Results for point defects in crystals that contain germanium: change in volume per atom and density of states near the Fermi level

The table lists the change in volume per atom and density of states near the Fermi level of 18 point defects in crystals that contain germanium, calculated with PBEsol in GPAW 26.7.0.

\begin{tabular}{lrrrr}
\hline
crystal & crystal structure & defect & change in volume (\%) & DOS within 0.4 eV of the Fermi level (states/eV per atom) \\
\hline
Ge & Ia-3 & 12.5\% Sb & 5.7 & 0.35 \\
WMoSi3Ge & P4mm & 16.7\% In, +0.75\% biaxial strain in the (001) plane & 3.5 & 0.27 \\
SiGe & Iba2 & 25\% As & 3.0 & 0.30 \\
GeSn & P3m1 & Pb-doped, cell of 24 atoms & 2.5 & 0.16 \\
Ca2CuGe & Amm2 & 16.7\% Cd & 2.2 & 0.61 \\
SnGeSiC & R3m & In-doped, cell of 28 atoms & 1.8 & 0.13 \\
CaBe2Ge2 & P4/nmm & In-doped, cell of 30 atoms & 1.7 & 0.18 \\
Ge3Sn & P-4m2 & 16.7\% Al & 0.7 & 0.34 \\
LiTlGe & P6\_3mc & 12.5\% Sn & 0.5 & 0.25 \\
WSiGe & C2/m & Ga-doped, cell of 36 atoms & 0.5 & 0.21 \\
WMoSi2Ge2 & P4mm & 25\% Ga & 0.2 & 0.25 \\
Mo3Ge & Pm-3n & 4.17\% W & 0.1 & 0.50 \\
TaGe2 & P6\_222 & 5.56\% Zn & -0.3 & 0.30 \\
Ti5Ge3 & P6\_3/mcm & 5\% V & -0.7 & 0.72 \\
Y2MgGe2 & P4/mbm & 25\% Si & -0.7 & 0.32 \\
Si4GeC & P3m1 & Al-doped, cell of 24 atoms & -1.0 & 0.16 \\
Ge5Sn7 & Cm & 14.3\% As & -2.2 & 0.25 \\
Ge2Sn & P3m1 & B-doped, cell of 24 atoms & -4.0 & 0.13 \\
\hline
\end{tabular}

Sorting by the density of states near the Fermi level did not bring the change in volume per atom into any clear order here.